## Results for the gap between filled and empty levels and maximum atomic spin moment of point defects in crystals that contain chlorine

The table lists the gap between filled and empty levels and maximum atomic spin moment of 6 point defects in crystals that contain chlorine, calculated with MS2 in VASP. The calculations were carried out on structures relaxed with PBEsol.

```
crystal    crystal structure                             defect  gap between filled and empty levels (eV)  max. spin moment of an atom (μB)
LiBiCl6                  R-3         Zn-doped, cell of 32 atoms                                     0.000                             0.044
CaH2CClO3               C2/m  Li interstitial, cell of 33 atoms                                     0.426                             0.167
Rb2CdCl4              I4/mmm       Cd vacancy, cell of 34 atoms                                     0.000                             0.219
CsICl2                  R-3m         Te-doped, cell of 32 atoms                                     0.000                             0.406
Cs6BrCl5                Cmmm                             10% Se                                     0.605                             0.500
LaB2ClO4                 P-1          N-doped, cell of 32 atoms                                     1.415                             0.569
```

Among these crystals, the maximum atomic spin moment was largest for N-doped LaB2ClO4, with 0.569 μB, and smallest for Zn-doped LiBiCl6, with 0.044 μB. Crystals with a larger maximum atomic spin moment mostly showed a larger gap between filled and empty levels as well. The tendency did not hold for Te-doped CsICl2 compared with the Li interstitial in CaH2CClO3: with a larger maximum atomic spin moment (0.406 μB against 0.167 μB), Te-doped CsICl2 had a smaller gap between filled and empty levels, 0.000 eV against 0.426 eV.